## Formation energy and lattice parameter b for crystals of space group Cmm2 that contain phosphorus

The formation energy and lattice parameter b given below for 7 crystals of space group Cmm2 that contain phosphorus were obtained from r2SCAN calculations performed with VASP.

| crystal | formation energy (eV/atom) | b (Å) |
|---|---|---|
| Nb2Cd3Sb2P2 | 0.0312 | 8.97 |
| Mg3Sb2As2P2 | −0.1814 | 8.85 |
| AlIn3Sb2P2 | −0.2886 | 8.69 |
| Al2Ga2Sb3P | −0.2852 | 8.47 |
| AlIn3As2P2 | −0.4433 | 8.35 |
| AlGaIn2As2P2 | −0.4577 | 8.18 |
| Sc3Al3Ga2P8 | −0.7829 | 7.92 |

There is a broad tendency for the lattice parameter b to increase with the formation energy: entries with a higher formation energy mostly show a larger lattice parameter b. A comparison of Al2Ga2Sb3P and AlIn3Sb2P2 runs against this tendency. Al2Ga2Sb3P has the higher formation energy of the two (−0.2852 eV/atom against −0.2886 eV/atom), while its lattice parameter b (8.47 Å) is smaller than that of AlIn3Sb2P2 (8.69 Å). Taking the 4 entries that contain antimony separately, we obtain a mean formation energy of −0.1810 eV/atom, against −0.5613 eV/atom for the rest of the table. Nb2Cd3Sb2P2 shows the highest formation energy of all entries, 0.0312 eV/atom. At the other end of the range lies Sc3Al3Ga2P8, with −0.7829 eV/atom.